I ran r2SCAN calculations in VASP on 9 crystals that contain gold, and the table below collects their minimum direct gaps. The geometries come from an earlier relaxation with PBE. Unlike the other columns, the mean atomic mass follows from the formula alone.

\begin{tabular}{lrrr}
\hline
crystal & structure & minimum direct gap (eV) & mean atomic mass (u) \\
\hline
Au4SeS & Amm2 & 0.244 & 149.82 \\
Au2PbS3 & Cc & 0.449 & 116.22 \\
ScAuGe & half-Heusler & 0.792 & 104.85 \\
Cs2Au2Br5Cl & Fmm2 & 0.848 & 109.47 \\
Cs5AuSb2 & R-3m & 1.514 & 138.13 \\
InAuO3 & C2/c & 1.639 & 71.96 \\
NaAuO2 & C2/m & 1.834 & 62.99 \\
GaAuO3 & C2/c & 1.867 & 62.94 \\
AlAuO2 & P6\_3/mmc & 2.243 & 63.99 \\
\hline
\end{tabular}

On the whole, a larger minimum direct gap mostly comes with a lower mean atomic mass here. I note an exception in Cs5AuSb2 and ScAuGe. The minimum direct gap is 1.514 eV for Cs5AuSb2 and 0.792 eV for ScAuGe, and the mean atomic mass is 138.13 u and 104.85 u, so the mean atomic mass of Cs5AuSb2 is higher. Of all entries, AlAuO2 shows the largest minimum direct gap, 2.243 eV. At the other end is Au4SeS, with 0.244 eV. The 4 crystals that contain oxygen have a mean minimum direct gap of 1.896 eV. The others average 0.769 eV.